Below we give the band gaps for 14 crystals of three elements, as calculated with GLLB-SC in GPAW. Before computing these values, we optimize the structures with PBEsol. Unlike the other columns, the mean atomic mass is not a calculated result. It follows from the formula alone.

```
crystal               band gap (eV)  mean atomic mass (u)
Mg3ZnO4 (Pm-3m)                 4.3                  25.3
LiZnN (half-Heusler)            1.5                  28.8
LiNbO3 (R-3c)                   4.9                  29.6
LiRhO2 (R-3m)                   2.8                  35.5
KNbO3 (R3m)                     4.3                  36.0
ZrTiS4 (P2_1/m)                 1.2                  44.6
BaTiO3 (Amm2)                   4.1                  46.6
ScTaO4 (P-4m2)                  4.8                  48.3
HfSn3O8 (Pmmm)                  3.9                  55.2
Ba3CdF8 (Pm-3m)                 8.8                  56.4
Hf3TiO8 (Immm)                  4.8                  59.3
Zn2SeS (Pmc2_1)                 3.0                  60.4
Sn4TeS7 (R3m)                   0.8                  68.9
Hf4TeS7 (R3m)                   0.7                  88.8
```

We find no clear trend linking the mean atomic mass to the band gap across these crystals. For the 4 entries that contain sulfur, the average band gap comes to 1.4 eV, while the remaining entries average 4.4 eV.